### Progress table: net spin moment per atom and Fermi velocity of crystals that contain selenium

The table below lists the net spin moment per atom and Fermi velocity I have calculated so far for 17 crystals that contain selenium, using PBE in FLEUR. All structures were relaxed beforehand with PBEsol, and I kept them fixed for the calculations reported here.

```
crystal   structure  net moment per atom (μB)  mean Fermi velocity (×10⁵ m/s)
Gd2PSe         R-3m                     0.000                             4.2
Mn2TeSe       P-6m2                     0.000                             3.3
KTiSe2          R3m                     0.227                             2.0
MnCrSe2       P-3m1                     0.232                             2.9
LiVSe2         R-3m                     0.500                             0.9
KVSe2           R3m                     0.500                             0.9
NaVSe2         R-3m                     0.500                             1.0
CrNiSe2       P-3m1                     0.566                             3.3
LiErSe2        R-3m                     0.737                             0.3
FeSe      NiAs type                     0.941                             2.9
CrFeTeSe       P3m1                     0.999                             3.1
VSe       NiAs type                     1.034                             2.7
LiDySe2        R-3m                     1.250                             0.2
VSe       rock salt                     1.386                             2.0
VSe        wurtzite                     1.498                             2.8
Cr2SeO         R-3m                     1.873                             3.0
Eu2TeSe      P4/mmm                     3.489                             1.5
```

I see no clear relation between Fermi velocity and net spin moment per atom in this table.